## How crystals of three elements compare in mean nearest-neighbour distance and minimum direct gap

None of the numbers below were measured. The mean nearest-neighbour distance and minimum direct gap of these 12 crystals of three elements were calculated with PBEsol in VASP 6.6.1.

| crystal | structure | mean nearest-neighbour distance (Å) | minimum direct gap (eV) |
|---|---|---|---|
| CrBeN2 | P6_3/mmc | 1.9021 | 1.565 |
| ZrSi2C3 | P6_3mc | 1.9376 | 0.595 |
| YAl2N3 | Cmc2_1 | 1.9469 | 2.364 |
| Ce2HfO6 | P-3m1 | 2.2292 | 1.734 |
| Sc3C2F | P-3m1 | 2.2641 | 0.335 |
| WSb2S6 | Aea2 | 2.3500 | 0.516 |
| BiOF | P4/nmm | 2.4154 | 3.148 |
| CsBiF4 | R-3m | 2.4207 | 4.596 |
| Ga5Sb4P | I-4 | 2.5055 | 0.295 |
| Na2TiCl6 | Fm-3m | 2.5530 | 1.935 |
| TiOsTe | half-Heusler | 2.6434 | 0.596 |
| ZnCdTe2 | P-4m2 | 2.6846 | 0.827 |

Whatever the minimum direct gap, the mean nearest-neighbour distance seems to go its own way in this table.